## Films with (11-20) faces: band gap, ionisation energy and electron affinity

Calculations with HSE06 in the unnamed code gave the band gap, ionisation energy and electron affinity listed here for 8 films with (11-20) faces. The crystal structures were relaxed beforehand with PBEsol.

| crystal | crystal structure | film | band gap (eV) | ionisation energy (eV) | electron affinity (eV) |
|---|---|---|---|---|---|
| CdPbSeS(11-20) | R3m | 8.3 Å | 2.4 | 5.7 | 3.278 |
| Si2Ge(11-20) | P3m1 | 5.8 Å, H-capped | 2.2 | 5.2 | 3.028 |
| AlGa2SbAs2(11-20) | P3m1 | 8.2 Å | 1.4 | 5.3 | 3.901 |
| MgPbO3(11-20) | R3c | 8.1 Å | 2.1 | 7.9 | 5.822 |
| BaNiF6(11-20) | – | 11 Å, F at the surface | 3.7 | 10.5 | 6.850 |
| Gd2O3(11-20) | P-3m1 | 5.6 Å | 3.0 | 4.3 | 1.333 |
| Al2GaSb3(11-20) | P3m1 | 8.7 Å | 1.2 | 5.1 | 3.962 |
| ZnHgSeS(11-20) | P3m1 | 8.1 Å | 2.2 | 6.2 | 4.033 |

At 10.5 eV, the ionisation energy of BaNiF6(11-20) is the highest in the table. The lowest is that of Gd2O3(11-20), at 4.3 eV. Where the ionisation energy is higher, the electron affinity is mostly larger too. The tendency does not hold for CdPbSeS(11-20) and Al2GaSb3(11-20). Although the ionisation energy of CdPbSeS(11-20), 5.7 eV, is higher than that of Al2GaSb3(11-20), 5.1 eV, its electron affinity of 3.278 eV is smaller than the 3.962 eV of Al2GaSb3(11-20).